Crystals of space group C2/m that contain nitrogen: calculated maximum zone-centre phonon frequency without LO shift and band gap

For 8 crystals of space group C2/m that contain nitrogen, the maximum zone-centre phonon frequency without LO shift and band gap were calculated with PBEsol, using VASP 6.6.1, and are summarised in the table.

| crystal | max. phonon at Γ, no LO shift (cm⁻¹) | band gap (eV) |
|---|---|---|
| Zr5HfN6 | 510.48 | 0.0 |
| Sc3BiN4 | 581.65 | 0.6 |
| Zr5C2N3 | 587.15 | 0.0 |
| YSc3In2N6 | 601.76 | 0.7 |
| LaSc4InN6 | 602.95 | 0.8 |
| Hf4CN3 | 638.07 | 0.0 |
| YAl2GaN4 | 701.66 | 1.8 |
| HgSn2C3N6 | 2091.34 | 1.2 |

A general tendency is seen: as the band gap becomes larger, the maximum zone-centre phonon frequency without LO shift mostly becomes higher too. One departure from this is found for Sc3BiN4 compared with Hf4CN3. The band gap is larger for Sc3BiN4 (0.6 eV against 0.0 eV), but the maximum zone-centre phonon frequency without LO shift is lower (581.65 cm⁻¹ against 638.07 cm⁻¹).